### A table of volume per atom and bulk modulus for crystals of three elements

This table summarizes volume per atom and bulk modulus of 14 crystals of three elements, as computed at the LDA level with the unnamed code.

```
crystal                    volume per atom (Å³)  bulk modulus (GPa)
Y2Te2S (P-6m2)                            31.96               54.90
Zn5CdTe6 (C222)                           25.07               59.33
Zn2AsBr (R3m)                             23.50               41.59
WMo2Sn6 (C222)                            18.72              149.46
Al3BP4 (P-43m)                            17.64              103.96
RbAgF3 (cubic perovskite)                 15.43               81.91
Ti2AlMo (Heusler)                         15.12              169.03
ZnHgPd6 (P-6m2)                           14.59              197.58
Al2CoCu (Cmmm)                            13.65              145.15
InAlN2 (P3m1)                             12.58              171.65
MnGaCo2 (Heusler)                         10.81              242.52
Si7SnC8 (F-43m)                           10.76              215.52
Ti6C5N (C2/m)                              9.56              290.18
MgSiO3 (R-3)                               8.56              215.10
```

We find the lowest bulk modulus for Zn2AsBr, 41.59 GPa, and the highest for Ti6C5N, 290.18 GPa. Where the bulk modulus is higher, the volume per atom is usually smaller. An exception is WMo2Sn6, whose bulk modulus of 149.46 GPa exceeds that of RbAgF3 (81.91 GPa), yet whose volume per atom (18.72 Å³) is larger than that of RbAgF3 (15.43 Å³). Among the 3 crystals that contain zinc, the mean bulk modulus is 99.50 GPa. For all others it is 167.22 GPa.